Calculated values of outward shift of the neighbours, maximum shift of a host atom and defect formation energy for 15 point defects in crystals that contain indium follow. Method: MACE-MPA-0. Program: MACE 0.3.16.

<table>
<tr><th>crystal</th><th>crystal structure</th><th>defect</th><th>mean outward shift of neighbours (Å)</th><th>max. shift of a host atom (Å)</th><th>defect formation energy (eV)</th></tr>
<tr><td>InBO3</td><td>R-3c</td><td>O vacancy, cell of 39 atoms</td><td>0.409</td><td>0.409</td><td>5.9</td></tr>
<tr><td>GaInCuO4</td><td>R3m</td><td>In vacancy, cell of 27 atoms</td><td>0.230</td><td>0.275</td><td>5.5</td></tr>
<tr><td>Ga5InN6</td><td>Cm</td><td>In-on-Ga antisite (site 5 of 5), cell of 36 atoms</td><td>0.154</td><td>0.169</td><td>1.4</td></tr>
<tr><td>AlGa2In3N6</td><td>Cm</td><td>N vacancy (next to 1 Al, 2 Ga and 1 In), cell of 35 atoms</td><td>0.136</td><td>0.743</td><td>2.7</td></tr>
<tr><td>Sc3In2N5</td><td>C2/m</td><td>In vacancy, cell of 29 atoms</td><td>0.135</td><td>0.168</td><td>2.0</td></tr>
<tr><td>Ga3In2As2P3</td><td>Cm</td><td>In-on-Ga antisite (next to 1 As and 3 P), cell of 30 atoms</td><td>0.134</td><td>0.141</td><td>0.3</td></tr>
<tr><td>YSc2InN4</td><td>R3m</td><td>N vacancy (next to 3 Sc and 3 Y), cell of 31 atoms</td><td>0.079</td><td>0.110</td><td>3.8</td></tr>
<tr><td>Ga3InO6</td><td>Cm</td><td>O vacancy (site 3 of 6), cell of 29 atoms</td><td>-0.011</td><td>0.292</td><td>4.6</td></tr>
<tr><td>Sc2InN3</td><td>Immm</td><td>Sc-on-In antisite, +2.4% biaxial strain in the (001) plane, cell of 30 atoms</td><td>-0.053</td><td>0.075</td><td>-4.6</td></tr>
<tr><td>In3AsP2</td><td>P3m1</td><td>P-on-As antisite, cell of 24 atoms</td><td>-0.065</td><td>0.078</td><td>0.0</td></tr>
<tr><td>GaInAsP</td><td>Pmm2</td><td>P-on-As antisite, cell of 32 atoms</td><td>-0.074</td><td>0.090</td><td>-0.1</td></tr>
<tr><td>ZnAlInS4</td><td>R3m</td><td>Al-on-Zn antisite, cell of 28 atoms</td><td>-0.078</td><td>0.201</td><td>-0.7</td></tr>
<tr><td>InAlN2</td><td>P3m1</td><td>N vacancy (next to 1 Al and 3 In), cell of 35 atoms</td><td>-0.084</td><td>0.280</td><td>1.1</td></tr>
<tr><td>AlIn3PN3</td><td>P3m1</td><td>P vacancy, cell of 31 atoms</td><td>-0.130</td><td>0.300</td><td>-0.2</td></tr>
<tr><td>Al2In4Sb5P</td><td>P3m1</td><td>P-on-In antisite (site 3 of 4), cell of 36 atoms</td><td>-0.204</td><td>0.257</td><td>1.0</td></tr>
</table>

The highest defect formation energy belongs to the O vacancy in InBO3 (5.9 eV), the lowest defect formation energy to the Sc-on-In antisite in Sc2InN3 (-4.6 eV). A higher defect formation energy tends to go with a larger outward shift of the neighbours. The P-on-In antisite in Al2In4Sb5P and the Sc-on-In antisite in Sc2InN3 run against the tendency. The P-on-In antisite in Al2In4Sb5P has the higher defect formation energy, 1.0 eV against -4.6 eV, yet the smaller outward shift of the neighbours, -0.204 Å against -0.053 Å. Each defect is neutral, and its energy is for exchange of atoms with the pure elements.